### Density, elastic constant C13 and elastic constant C11 of crystals of space group R-3m

Using UPET 0.3.1 and PET-OMat-S, the density, elastic constant C13 and elastic constant C11 were calculated for 12 crystals of space group R-3m. The results are tabulated below. The mean atomic mass column follows from the formula of each crystal and is included for reference.

```
crystal      density (g/cm³)  C13 (GPa)  mean atomic mass (u)  C11 (GPa)
BaSnS2                 4.505       35.1                    80         73
Zn6AsP3                4.822       48.8                    56        103
LaTaP2Cl2              5.403       47.7                    75         82
SrGaAg2                6.148       18.8                    93         87
Al2Cu5Rh               7.747       83.5                    59        245
Ti2Fe4PbC              8.616       73.0                    67        180
MnFe2CoNi12            8.744       84.7                    58        326
Cu3Pd2                10.006      104.4                    81        239
CoNi6Pt               10.872      112.8                    76        321
MnNi2Pt               11.865       96.2                    92        265
MnAl2FePt4            13.345      130.8                   118        205
MnAl2Pt4Ir            14.920      138.2                   135        256
```

There is a general tendency for the elastic constant C13 to increase along with the density, with some departures from it. One departure concerns SrGaAg2 and Zn6AsP3. The density is 6.148 g/cm³ for SrGaAg2 and 4.822 g/cm³ for Zn6AsP3, while the elastic constant C13 is 18.8 GPa and 48.8 GPa respectively, so the elastic constant C13 of SrGaAg2 is lower despite the higher density. Splitting the table by whether the crystals contain platinum gives mean elastic constants C13 of 119.5 GPa for those 4 and 62.0 GPa for the rest. The elastic constant C13 is highest for MnAl2Pt4Ir and lowest for SrGaAg2, with values of 138.2 GPa and 18.8 GPa respectively.